**A table of crystals of two elements with their net spin moment per atom, volume per atom and density**

Using GPAW with LDA, the net spin moment per atom, volume per atom and density were calculated for each of 6 crystals of two elements, and the table records the results.

| crystal | structure | net moment per atom (μB) | volume per atom (Å³) | density (g/cm³) |
|---|---|---|---|---|
| NiRh2 | P-3m1 | 0.092 | 12.3 | 11.859 |
| MnSi2 | I4/mmm | 0.280 | 11.3 | 5.440 |
| FeCo | CsCl type | 2.144 | 10.6 | 8.985 |
| CeB6 | Pm-3m | 0.086 | 9.5 | 5.092 |
| CoAg | NiAs type | 0.796 | 13.2 | 10.462 |
| MnPt | CsCl type | 2.077 | 14.0 | 14.799 |

On the whole, the volume per atom was larger where the density was higher. One exception was NiRh2. Its density of 11.859 g/cm³ was higher than the 10.462 g/cm³ of CoAg, but its volume per atom of 12.3 Å³ was smaller than the 13.2 Å³ of CoAg. The density was computed as the mean atomic mass divided by the volume per atom. The factor 1.6605 converted the ratio from u per Å³ to g/cm³.